**Calculated maximum gap near the Fermi level, distance to the site's neighbours and change in volume per atom of germanium-doped crystals**

The table below lists the maximum gap near the Fermi level, distance to the site's neighbours and change in volume per atom of 15 germanium-doped crystals. All values were calculated with PBEsol in the unnamed plane-wave code.

| crystal | crystal structure | defect | max. gap near the Fermi level (eV) | mean distance to neighbours (Å) | change in volume (%) |
|---|---|---|---|---|---|
| MgCN2 | R-3m | Ge-doped, cell of 64 atoms | 1.971 | 1.752 | 3.5 |
| Al2GaB3N6 | P3m1 | Ge-doped, cell of 48 atoms | 1.516 | 1.922 | 3.2 |
| In2S3 | R-3c | Ge-doped, cell of 30 atoms | 0.420 | 2.689 | 3.0 |
| CdCN2 | R-3m | Ge-doped, cell of 64 atoms | 1.580 | 1.684 | 1.5 |
| GaAlP2 | Pmc2_1 | Ge-doped, cell of 32 atoms | 1.053 | 2.419 | 0.8 |
| ZnCu2SiSe4 | Pmn2_1 | Ge-doped, cell of 32 atoms | 0.276 | 2.402 | 0.8 |
| Ga3InP4 | Amm2 | Ge-doped, cell of 32 atoms | 0.987 | 2.452 | 0.7 |
| GaInN2 | Cm | Ge-doped, cell of 36 atoms | 0.301 | 1.921 | 0.6 |
| CdSe | wurtzite | Ge-doped, cell of 36 atoms | 0.422 | 2.681 | 0.5 |
| Ba3SiO5 | I4/mcm | Ge-doped, cell of 72 atoms | 3.435 | 1.763 | 0.5 |
| Sr2NbAlO6 | Fm-3m | Ge-doped, cell of 40 atoms | 3.102 | 1.885 | 0.5 |
| AlInAsP | R3m | Ge-doped, +3% biaxial strain in the (0001) plane, cell of 28 atoms | 0.729 | 2.556 | 0.4 |
| BeSe | zinc blende | Ge-doped, cell of 54 atoms | 1.200 | 2.292 | 0.3 |
| MgTe | wurtzite | Ge-doped, cell of 36 atoms | 1.321 | 2.716 | -0.5 |
| Al5In3N8 | Pm | Ge-doped, cell of 32 atoms | 1.407 | 1.915 | -1.4 |

The distance to the site's neighbours mostly runs against the maximum gap near the Fermi level. Crystals whose maximum gap near the Fermi level is larger generally show a smaller distance to the site's neighbours. A case that breaks the pattern is Ge-doped MgTe. Its maximum gap near the Fermi level of 1.321 eV is larger than the 0.301 eV of Ge-doped GaInN2, and yet its distance to the site's neighbours, at 2.716 Å, is larger than the 1.921 Å of Ge-doped GaInN2. Of all entries, Ge-doped Ba3SiO5 has the largest maximum gap near the Fermi level (3.435 eV) and Ge-doped ZnCu2SiSe4 has the smallest maximum gap near the Fermi level (0.276 eV). If you separate out the 3 crystals that contain selenium, their mean maximum gap near the Fermi level comes to 0.633 eV. The remaining crystals have a mean of 1.485 eV.